Electronic permittivity, volume per atom, minimum direct gap and birefringence of crystals of three elements

Table lists 6 crystals of three elements with electronic permittivity, volume per atom, minimum direct gap and birefringence, calculated with PBEsol in the unnamed code.

```
crystal   structure  electronic relative permittivity  volume per atom (Å³)  minimum direct gap (eV)  birefringence, extraordinary less ordinary index
Li2GeF6        P321                               2.1                  10.5                     6.34                                            −0.015
Li2SnF6        P321                               2.2                  11.5                     5.43                                            −0.023
BaTiO3         P4mm                               6.2                  12.7                     2.22                                            −0.143
BaTiO3          R3m                               6.0                  12.7                     2.62                                            −0.091
RbReO4       I4_1/a                               2.7                  18.7                     4.31                                             0.030
Al3InAs4      P-43m                              10.6                  24.0                     1.31                                             0.000
```

Range of volume per atom: from 10.5 Å³ for Li2GeF6 to 24.0 Å³ for Al3InAs4. In most rows a higher electronic permittivity goes with a larger volume per atom. Counterexample: electronic permittivity of BaTiO3 (P4mm) is higher than that of RbReO4 (6.2, 2.7), yet the volume per atom of BaTiO3 (P4mm) is smaller (12.7 Å³, 18.7 Å³).